# The gap between filled and empty levels and maximum atomic spin moment of point defects in crystals that contain oxygen

The table lists the gap between filled and empty levels and maximum atomic spin moment of 12 point defects in crystals that contain oxygen. The values were calculated with PBE+U in VASP. The geometries come from an earlier relaxation with PBE.

| crystal | crystal structure | defect | gap between filled and empty levels (eV) | max. spin moment of an atom (μB) |
|---|---|---|---|---|
| BiFeO3 | R3c | Fe-on-Bi antisite, cell of 30 atoms | 1.531 | 4.23 |
| PbTiO3 | P4mm | Cl-doped, cell of 30 atoms | 0.128 | 0.71 |
| V2Mn2O7 | C2/m | In-doped, cell of 33 atoms | 0.000 | 4.57 |
| LaInCu2O4 | C2/m | 25% N, +2% biaxial strain in the (001) plane | 0.290 | 0.38 |
| Ba2TiSnO6 | Fm-3m | Ti-on-Ba antisite, cell of 30 atoms | 0.129 | 1.07 |
| Mg3ZnO4 | R-3m | N-doped, cell of 72 atoms | 0.354 | 0.47 |
| K3NaCr2O8 | P-3m1 | O vacancy (site 2 of 2), cell of 27 atoms | 0.000 | 2.00 |
| Zn2Al3GaO8 | R-3m | Zn-on-Al antisite, cell of 28 atoms | 0.000 | 0.13 |
| NaCuO2 | C2/m | 8.33% F | 0.027 | 0.52 |
| Ba2ZnMoO6 | Fm-3m | N-doped, cell of 40 atoms | 0.000 | 0.25 |
| VCrO4 | Cmcm | 25% Mo | 0.138 | 3.07 |
| BaSrTi2O6 | Amm2 | 16.7% N | 0.000 | 0.48 |

Of the crystals in the table, In-doped V2Mn2O7 has the largest maximum atomic spin moment, at 4.57 μB. The Zn-on-Al antisite in Zn2Al3GaO8 has the smallest, at 0.13 μB. Knowing the gap between filled and empty levels of a crystal in this table says little about its maximum atomic spin moment.